Elastic constant C12, elastic constant C13, Poisson's ratio and mean nearest-neighbour distance for a set of crystals of space group P-31m that contain oxygen

The table lists 11 crystals of space group P-31m that contain oxygen with their elastic constant C12, elastic constant C13, Poisson's ratio and mean nearest-neighbour distance, all calculated with PBEsol in the unnamed code.

```
crystal	C12 (GPa)	C13 (GPa)	Poisson's ratio	mean nearest-neighbour distance (Å)
CaCo2O6	116.4	77	0.308	1.88
CaRu2O6	134.8	64	0.317	1.98
CaIr2O6	134.2	67	0.323	2.00
CaRh2O6	128.3	67	0.316	1.98
Y6O	35.2	30	0.257	2.41
Sc6O	48.5	38	0.254	2.22
Ti6NO2	141.6	129	0.283	2.06
SrBi2O6	90.5	47	0.304	2.17
SrSb2O6	104.9	52	0.290	2.06
Mn2ZnO6	143.2	101	0.307	1.86
ZrGe2O6	163.8	152	0.277	1.92
```

On the whole, the elastic constant C13 falls as the mean nearest-neighbour distance rises: where the mean nearest-neighbour distance is larger, the elastic constant C13 tends to be lower. This does not hold for Ti6NO2 against CaRu2O6. With 2.06 Å its mean nearest-neighbour distance is larger than the 1.98 Å of CaRu2O6, but its elastic constant C13 is higher: 129 GPa compared with 64 GPa. The series CaCo2O6 1.88 Å, CaRh2O6 1.98 Å, CaIr2O6 2.00 Å differs in one element only, taken from successive rows of one group. The mean nearest-neighbour distance rises throughout.